Using PBEsol in the unnamed plane-wave code, we obtained the effective hole mass and Debye temperature of 15 crystals that contain aluminium. The table shows them. The column for mean atomic mass is derived from the formula rather than calculated.

```
crystal	structure	hole mass (mₑ)	elastic Debye temperature (K)	mean atomic mass (u)
AlGa5N6	P3m1	0.53	647.6	38
CaMgAlAgS4	I-4	1.93	238.1	41
Sc2AlIn2N5	R3m	0.55	644.3	42
Al3As2P	Imm2	0.27	420.1	44
Zn2AlAgS4	I-42m	0.53	322.4	49
AlGa2In3N6	P31m	0.25	479.9	50
AlGaInP3	P6_3mc	0.29	386.3	51
Al2InAsP2	Cm	0.25	378.2	51
Al7Sb2As4P	R3m	0.25	356.5	55
AlIn3S6	R3	0.67	315.8	56
Al5InAs6	C222	0.26	347.0	58
ZnAlGaSiAs4	I-4	0.17	358.5	61
LiAlCd2Se4	I-42m	0.36	210.7	72
ZnAlSbTe	R3m	0.18	250.4	85
Al2GaInSb4	P-4m2	0.09	247.9	91
```

A trend links the two properties. When the effective hole mass is larger, the mean atomic mass is usually lower. An exception is AlIn3S6. Its effective hole mass of 0.67 mₑ is larger than the 0.27 mₑ of Al3As2P. Its mean atomic mass of 56 u is higher than the 44 u of Al3As2P.

The largest effective hole mass in the table belongs to CaMgAlAgS4 (1.93 mₑ). The smallest effective hole mass belongs to Al2GaInSb4 (0.09 mₑ). On average, the effective hole mass is 1.04 mₑ for the 3 crystals that contain sulfur. For the rest, it is 0.29 mₑ.